Crystals that contain oxygen: calculated minimum direct gaps

I ran HSEsol calculations in the unnamed plane-wave code for 11 crystals that contain oxygen, and the table below gives the minimum direct gaps that came out of them. Before these calculations, the structures were relaxed with r2SCAN. The mean atomic mass is listed only for reference, since it follows from the formula rather than from the calculations.

```
crystal,mean atomic mass (u),minimum direct gap (eV)
Ti3SnPb2O9 (P-3m1),55,2.42
GaInCu2O4 (P-3m1),47,2.95
LiNbO3 (C2/c),30,5.19
Hf3SnPb2O9 (P-3m1),81,3.12
GeO2 (Pbcn),35,3.91
NaIO4 (I4_1/a),36,3.87
Zr3SnPb2O9 (P-3m1),63,3.18
CaHfAl2O6 (P4/mmm),37,4.39
Li2PdO2 (Immm),30,3.64
CdSn2O3 (C2/m),66,2.43
ScAlO3 (I4/mcm),24,4.45
```

Of all the crystals in the table, LiNbO3 has the largest minimum direct gap, at 5.19 eV, while Ti3SnPb2O9 has the smallest, at 2.42 eV. The mean atomic mass and the minimum direct gap broadly run against each other here, so that a higher mean atomic mass usually comes with a smaller minimum direct gap. Hf3SnPb2O9 and Ti3SnPb2O9 go against the trend. With a mean atomic mass of 81 u, Hf3SnPb2O9 lies above Ti3SnPb2O9 at 55 u, while its minimum direct gap is larger, at 3.12 eV against 2.42 eV. Keep in mind that these calculations say nothing about whether every one of these crystals can be made, and some are known only on paper.